Here are 9 crystals of space group Cmmm with their density of states near the Fermi level, mean nearest-neighbour distance and density. The values come from PBEsol calculations run in GPAW. The mean atomic mass is simply taken from each formula and isn't part of the calculated results. Keep in mind that some of these crystals exist only on paper. Calculations of this kind don't show which ones can be made.

```
crystal     mean atomic mass (u)  DOS within 0.2 eV of the Fermi level (states/eV per atom)  mean nearest-neighbour distance (Å)  density (g/cm³)
PtWO4                       73.8                                                      0.384                                1.962           10.912
HfTaCo4Ge4                  88.6                                                      0.579                                2.392           10.642
ZrHf2TiN4                   69.0                                                      0.352                                2.202           10.390
Al3Pd5                      76.6                                                      0.384                                2.561            8.972
LaNiCu4                     75.3                                                      0.535                                2.546            8.407
CoMoSi4                     44.5                                                      0.610                                2.521            5.799
Y2MgNiCu                    64.9                                                      0.719                                2.729            5.341
NbMoS4                      52.8                                                      0.655                                2.381            4.667
TiAl3                       32.2                                                      0.550                                2.733            3.356
```

On the whole, mean nearest-neighbour distance goes down as density goes up: where the density is higher, the mean nearest-neighbour distance tends to be smaller. Al3Pd5 and NbMoS4 go against this. Al3Pd5 has the higher density of the two (8.972 g/cm³ against 4.667 g/cm³), yet its mean nearest-neighbour distance is larger: 2.561 Å against 2.381 Å.